**Computed distance to the site's neighbours and change in volume per atom of vanadium-doped crystals**

Below are distance to the site's neighbours and change in volume per atom of 16 vanadium-doped crystals, calculated with HSE06 using the unnamed plane-wave code.

| crystal | crystal structure | defect | mean distance to neighbours (Å) | change in volume (%) |
|---|---|---|---|---|
| SiO2 | P3_221 | V-doped, cell of 27 atoms | 1.7635 | 3.809 |
| Cr23C6 | Fm-3m | V-doped, cell of 29 atoms | 2.5652 | 0.516 |
| Ti4As3 | I-43d | V-doped, cell of 28 atoms | 2.6706 | -0.469 |
| Mo3Ge | Pm-3n | V-doped, cell of 32 atoms | 2.8314 | -0.563 |
| Ti5Si3 | P6_3/mcm | V-doped, cell of 48 atoms | 2.5520 | -0.621 |
| WB2 | P6_3/mmc | V-doped, cell of 48 atoms | 2.2929 | -0.637 |
| Ta3Au | Pm-3n | V-doped, cell of 32 atoms | 3.0107 | -0.651 |
| Pd | fcc | V-doped, cell of 27 atoms | 2.6973 | -0.660 |
| Ti5Ge3O | P6_3/mcm | V-doped, cell of 36 atoms | 2.5713 | -0.715 |
| Ta15W | Pm-3m | V-doped, cell of 32 atoms | 2.8279 | -0.811 |
| NbRu3 | Cu3Au type | V-doped, cell of 32 atoms | 2.6505 | -0.856 |
| Al | I4/mmm | V-doped, cell of 36 atoms | 2.7712 | -1.080 |
| TaMoN | P4/nmm | V-doped, cell of 24 atoms | 2.1843 | -1.188 |
| Ba2SnO4 | I4/mmm | V-doped, cell of 35 atoms | 1.9652 | -1.627 |
| BaZrO3 | I4/mcm | V-doped, cell of 40 atoms | 1.9843 | -1.955 |
| Ca2SnO4 | Pbam | V-doped, cell of 28 atoms | 1.9920 | -2.249 |

The largest change in volume per atom in the table belongs to V-doped SiO2, at 3.809 %, and the smallest to V-doped Ca2SnO4, at -2.249 %. The change in volume per atom and the distance to the site's neighbours of these crystals vary independently, as far as the table shows.